### Density, elastic constant C11, elastic constant C44 and transverse speed of sound of crystals of two elements

Below you'll find 13 crystals of two elements with their density, elastic constant C11, elastic constant C44 and transverse speed of sound. These are calculated values. The method was CHGNet 0.3.0, run in the chgnet package.

\begin{tabular}{lrrrrr}
\hline
crystal & structure & density (g/cm³) & C11 (GPa) & C44 (GPa) & transverse speed of sound (km/s) \\
\hline
Ga2Au & antifluorite & 9.331 & 74.6 & 4.56 & 0.640 \\
LaIn3 & Cu3Au type & 7.285 & 48.4 & 4.05 & 0.671 \\
Cd3Pd & Cu3Au type & 9.555 & 95.3 & 13.78 & 1.084 \\
MnPt3 & Cu3Au type & 17.445 & 169.2 & 31.31 & 1.119 \\
Rb2S & antifluorite & 2.822 & 24.5 & 2.94 & 1.259 \\
CaZn5 & P6/mmm & 5.679 & 79.1 & 15.53 & 1.740 \\
Ru3Mo & Cu3Au type & 11.515 & 285.8 & 66.59 & 1.741 \\
TmMg3 & Cu3Au type & 4.041 & 45.8 & 21.03 & 1.745 \\
TaC & rock salt & 14.209 & 356.3 & 49.39 & 1.975 \\
FeNi3 & Cu3Au type & 8.813 & 147.7 & 59.76 & 2.129 \\
TaN & WC type & 14.829 & 372.9 & 76.74 & 2.300 \\
AlRu & CsCl type & 7.886 & 263.6 & 44.99 & 2.404 \\
NbN & I4\_1md & 8.017 & 666.8 & 61.68 & 3.130 \\
\hline
\end{tabular}

Crystals with a higher elastic constant C44 mostly have a higher elastic constant C11 as well. It is a tendency, not a strict rule. Against this, TmMg3 has a higher elastic constant C44 than Ga2Au (21.03 GPa against 4.56 GPa). Its elastic constant C11, 45.8 GPa, is lower than that of Ga2Au, 74.6 GPa.

FeNi3 and AlRu form a further exception. FeNi3 has 59.76 GPa for its elastic constant C44 and AlRu has 44.99 GPa, so the elastic constant C44 of FeNi3 is higher. Even so, FeNi3 has an elastic constant C11 of 147.7 GPa, which is lower than the 263.6 GPa of AlRu. The highest elastic constant C44 belongs to TaN, with 76.74 GPa. The lowest belongs to Rb2S, with 2.94 GPa.